**Results for crystals of space group P3m1: density of states near the Fermi level, mean nearest-neighbour distance and net spin moment per atom**

The table lists the density of states near the Fermi level, mean nearest-neighbour distance and net spin moment per atom of 6 crystals of space group P3m1, calculated with rev-vdW-DF2 in VASP 6.6.1.

| crystal | DOS within 0.2 eV of the Fermi level (states/eV per atom) | mean nearest-neighbour distance (Å) | net moment per atom (μB) |
|---|---|---|---|
| TiSi2SnC2 | 0.44 | 2.075 | 0.045 |
| ReMoSeS3 | 0.53 | 2.428 | 0.072 |
| VMoSe3S | 0.26 | 2.471 | 0.143 |
| V2Te2SeS | 0.75 | 2.556 | 0.279 |
| HfVPtSe6 | 0.35 | 2.573 | 0.131 |
| Cr2PtTe4Se2 | 0.43 | 2.622 | 0.577 |

With 2.622 Å, Cr2PtTe4Se2 has the largest mean nearest-neighbour distance of all, while the mean nearest-neighbour distance of TiSi2SnC2, 2.075 Å, is the smallest in the table. Crystals with a larger mean nearest-neighbour distance tend to have a larger net spin moment per atom as well, though not without exception. Compare HfVPtSe6 and VMoSe3S: the first has the larger mean nearest-neighbour distance, 2.573 Å against 2.471 Å, but its net spin moment per atom is smaller, 0.131 μB against 0.143 μB.